The following table gives the minimum optical phonon frequency and density of states near the Fermi level for 6 crystals that contain barium. Every entry is the result of an LDA calculation performed with GPAW.

```
crystal         structure  min. optical phonon at Γ (cm⁻¹)  DOS within 0.2 eV of the Fermi level (states/eV per atom)
BaIn3          Cu3Au type                            38.61                                                       0.59
BaPd2P2            I4/mmm                            57.67                                                       0.39
BaGe                 Cmcm                            71.91                                                       0.32
BaAl4              I4/mmm                            79.24                                                       0.27
BaGe2           CdI2 type                           107.25                                                       0.18
BaMoO3   cubic perovskite                           151.65                                                       0.35
```

By and large, density of states near the Fermi level and minimum optical phonon frequency run against each other in this table. I note an exception in BaMoO3 and BaAl4. Although BaMoO3 has a higher density of states near the Fermi level (0.35 states/eV per atom) than BaAl4 (0.27 states/eV per atom), its minimum optical phonon frequency of 151.65 cm⁻¹ is higher than the 79.24 cm⁻¹ found for BaAl4. The highest minimum optical phonon frequency in the table belongs to BaMoO3 and the lowest to BaIn3.